### Table of Debye temperature, minimum optical phonon frequency and longitudinal speed of sound: crystals that contain iridium

For 14 crystals that contain iridium, the table shows Debye temperature, minimum optical phonon frequency and longitudinal speed of sound. These are results of PBE calculations run in VASP 6.6.1.

```
crystal      structure  elastic Debye temperature (K)  min. optical phonon at Γ (cm⁻¹)  longitudinal speed of sound (km/s)
CuIr            P4/mmm                          301.4                            158.9                                4.53
PtIrW2            Pmm2                          394.8                             99.8                                5.23
Ir2RuWO8          Cmmm                          450.8                            -85.3                                6.19
TaIr3       Cu3Au type                          421.9                            121.3                                5.39
Pd3Ir       Cu3Au type                          330.2                            132.1                                4.78
Ni2CuIr           Pmmm                          379.9                            109.8                                5.05
IrMoSi    half-Heusler                          330.0                            237.6                                5.42
Ta2Ir           I4/mcm                          271.1                             87.3                                4.46
IrWO4             Cmmm                          436.6                            109.8                                6.00
Al4RhIr3         Im-3m                          408.2                            120.3                                5.48
Pt3IrSi4            Pm                          343.1                             31.6                                4.91
Ir2P      antifluorite                          335.4                            177.3                                5.07
PdIr            P4/mmm                          354.4                            149.0                                4.93
Ir3Si       Cu3Au type                          378.3                             55.1                                5.18
```

The lowest Debye temperature is that of Ta2Ir, 271.1 K. The highest is that of Ir2RuWO8, 450.8 K. Crystals with a higher Debye temperature mostly have a higher longitudinal speed of sound as well.

One exception: Ni2CuIr has a higher Debye temperature than IrMoSi, 379.9 K against 330.0 K, but a lower longitudinal speed of sound, 5.05 km/s against 5.42 km/s. Among the crystals, the 3 that contain tungsten average 427.4 K in Debye temperature. The others average 350.4 K. A negative frequency here stands for an imaginary mode. Its presence means the structure is unstable as given.